**Calculated mean nearest-neighbour distance and density of crystals that contain oxygen**

The mean nearest-neighbour distance and density reported here for 15 crystals that contain oxygen are calculated values. They were obtained with the unnamed plane-wave code, using r2SCAN+D3(BJ). Mean atomic masses were obtained from the chemical formulas rather than from the calculations.

| crystal | mean nearest-neighbour distance (Å) | mean atomic mass (u) | density (g/cm³) |
|---|---|---|---|
| MgZnO2 (P-4m2) | 1.96 | 30.42 | 4.326 |
| SrSiO3 (cubic perovskite) | 1.97 | 32.74 | 5.609 |
| CdO (rock salt) | 2.34 | 64.20 | 8.281 |
| ZnO (P4_2/mnm) | 1.93 | 40.69 | 5.530 |
| CdHg3O4 (Pm) | 2.05 | 97.27 | 10.552 |
| AgCNO (Cmcm) | 1.43 | 37.47 | 4.242 |
| PH20C20S12O4F6 (P-1) | 1.33 | 13.56 | 1.925 |
| Ba2Sr2CaO5 (Cm) | 2.49 | 57.00 | 5.276 |
| Hf3WO8 (P-4m2) | 2.06 | 70.61 | 10.985 |
| ScAlO3 (R3c) | 1.90 | 23.99 | 4.127 |
| SiGe3O8 (P3m1) | 1.66 | 31.16 | 2.640 |
| ZnH14C14N2Cl2O (P-1) | 1.23 | 10.66 | 1.676 |
| ZrO2 (P4_2/mnm) | 2.10 | 41.07 | 5.337 |
| Sr2ZrPdO6 (Fm-3m) | 2.15 | 46.89 | 6.038 |
| ZrSO (P4/nmm) | 2.37 | 46.43 | 5.662 |

In general, a higher mean atomic mass is accompanied by a larger mean nearest-neighbour distance. An exception to this trend is CdHg3O4: its mean atomic mass is higher than that of ZrSO (97.27 u vs 46.43 u), yet its mean nearest-neighbour distance is smaller (2.05 Å vs 2.37 Å). With 2.49 Å, Ba2Sr2CaO5 has the largest mean nearest-neighbour distance of all crystals in the table, whereas the mean nearest-neighbour distance of ZnH14C14N2Cl2O is smallest, at 1.23 Å.